# Table of volume per atom and formation energy for crystals that contain hafnium

Calculations with WC in GPAW gave the volume per atom and formation energy of 12 crystals that contain hafnium. These values are collected in the table.

| crystal | structure | volume per atom (Å³) | formation energy (eV/atom) |
|---|---|---|---|
| HfTaC | P3m1 | 14.726 | -0.63 |
| HfSi5N8 | F-43m | 9.225 | -1.01 |
| HfTi4NbC6 | P3m1 | 10.540 | -0.87 |
| HfSnS4 | Imma | 22.904 | -0.96 |
| HfTa4NbC6 | P3m1 | 11.213 | -0.74 |
| HfZn2SnO6 | R3 | 11.431 | -2.08 |
| HfNbW4C6 | P3m1 | 10.717 | -0.16 |
| HfWB | P3m1 | 14.515 | -0.23 |
| HfTaC2 | P4/mmm | 11.594 | -0.85 |
| HfTiNb2Ge8 | C222 | 16.210 | -0.47 |
| HfGeO3 | cubic perovskite | 13.509 | -2.14 |
| HfZnO3 | R-3 | 11.473 | -2.61 |

The volume per atom ranges from 9.225 Å³ for HfSi5N8 to 22.904 Å³ for HfSnS4. Sorting by the formation energy does not sort the volume per atom in any clear way.

These calculations do not tell whether each crystal can be made. Some of them are only hypothetical.